### Computed distance to the site's neighbours and change in volume per atom of selected point defects in crystals that contain platinum

This table gives the distance to the site's neighbours and change in volume per atom of 8 point defects in crystals that contain platinum, as obtained from PBEsol calculations carried out in the unnamed code.

```
crystal     crystal structure                                                               defect  mean distance to neighbours (Å)  change in volume (%)
InPt7                   Fm-3m                                           Ge-doped, cell of 32 atoms                           2.7649                -0.698
MgPt5P                 P4/mmm                                           Sb-doped, cell of 28 atoms                           2.5656                 3.111
SrPtSb                  P-6m2                  12.5% Sn, +0.75% biaxial strain in the (0001) plane                           2.6206                 0.637
Al4CoNiPt2               Amm2  Rh-doped, +1.5% biaxial strain in the (001) plane, cell of 32 atoms                           2.7574                 0.500
Ni3PtSi3Ge                 Pm                                                             16.7% Pd                           2.5804                 2.887
CoPtO2                   R-3m                                                               25% Ag                           2.0936                 1.681
AlCuPt2                P4/mmm                                                             12.5% Si                           2.6722                -0.206
AuPt7                   Fm-3m                                                             14.3% Pd                           2.7792                -0.479
```

Among the crystals in the table, AuPt7 with 14.3% Pd has the largest distance to the site's neighbours (2.7792 Å) and CoPtO2 with 25% Ag has the smallest distance to the site's neighbours (2.0936 Å). In most cases, a larger distance to the site's neighbours goes together with a smaller change in volume per atom. The trend does not hold for Sb-doped MgPt5P and CoPtO2 with 25% Ag. Although Sb-doped MgPt5P has the larger distance to the site's neighbours of the two (2.5656 Å against 2.0936 Å), its change in volume per atom is larger than that of CoPtO2 with 25% Ag (3.111 % against 1.681 %).